For this exercise we took 13 crystals that contain carbon and calculated their Young's modulus, elastic constant C12 and Poisson's ratio with SevenNet-l3i5, using SevenNet. The results are in the table.

```
crystal     structure  Young's modulus (GPa)  C12 (GPa)  Poisson's ratio
TiMo2C3         P-6m2                 331.24     258.29            0.333
Nb2Al3C4     P6_3/mmc                 240.76     214.90            0.312
HfTi3CN3         P4mm                 379.71     200.90            0.271
ZrHfCN         P4/mmm                 372.58     190.81            0.258
Ta2C        CdI2 type                 255.19     168.64            0.335
Ti3C2N         I4/mmm                 408.93     158.67            0.227
TaMoAsC          P3m1                 202.42     149.62            0.327
NbWC             P3m1                 194.53     143.89            0.347
Hf3Al2W3C4       P3m1                 120.39     137.66            0.381
VC          rock salt                 389.39     124.31            0.288
NbCrSi3C5        P3m1                 188.42     114.72            0.324
Nb8C5            R-3m                 222.80     112.04            0.302
GeSnPbC          P3m1                  38.76      43.78            0.372
```

The highest Young's modulus in the table belonged to Ti3C2N, with 408.93 GPa, and the lowest to GeSnPbC, with 38.76 GPa. The Poisson's ratio and the Young's modulus tended to move in opposite directions. Crystals whose Poisson's ratio was higher mostly had a Young's modulus that was lower. The trend breaks for TiMo2C3 and Nb8C5. Although the Poisson's ratio of TiMo2C3 is higher (0.333, compared with 0.302 for Nb8C5), the Young's modulus of TiMo2C3 is higher (331.24 GPa, compared with 222.80 GPa). The tendency did not hold for Ta2C and NbCrSi3C5 either. Although Ta2C had a higher Poisson's ratio (0.335, compared with 0.324 for NbCrSi3C5), its Young's modulus (255.19 GPa) was higher than that of NbCrSi3C5 (188.42 GPa). The mean Young's modulus was 387.07 GPa for the 3 crystals that contain nitrogen and 218.39 GPa for all the others.